Calculated band gaps of crystals of space group R-3c

The values in the table come from PBE calculations in GPAW 26.7.0 and give the band gaps of 8 crystals of space group R-3c. The crystal structures come from an earlier relaxation with PBEsol. Unlike the other values, the mean atomic mass follows from the formula and requires no calculation. With PBE, band gaps typically come out smaller than in measurements.

| crystal | mean atomic mass (u) | band gap (eV) |
|---|---|---|
| K2Br3 | 63.58 | 0.000 |
| Zr3C2 | 59.54 | 0.000 |
| Pd2PtBi3 | 172.48 | 0.000 |
| CaSe3C | 57.80 | 1.031 |
| TeO3 | 43.90 | 1.169 |
| CaCS3 | 29.65 | 1.363 |
| MoF3 | 38.24 | 1.665 |
| Y2O3 | 45.16 | 4.570 |

In most cases, a crystal with a higher mean atomic mass has a smaller band gap. The tendency does not hold for Y2O3 and CaCS3. With 45.16 u against 29.65 u, Y2O3 has the higher mean atomic mass, yet its band gap is larger: 4.570 eV against 1.363 eV.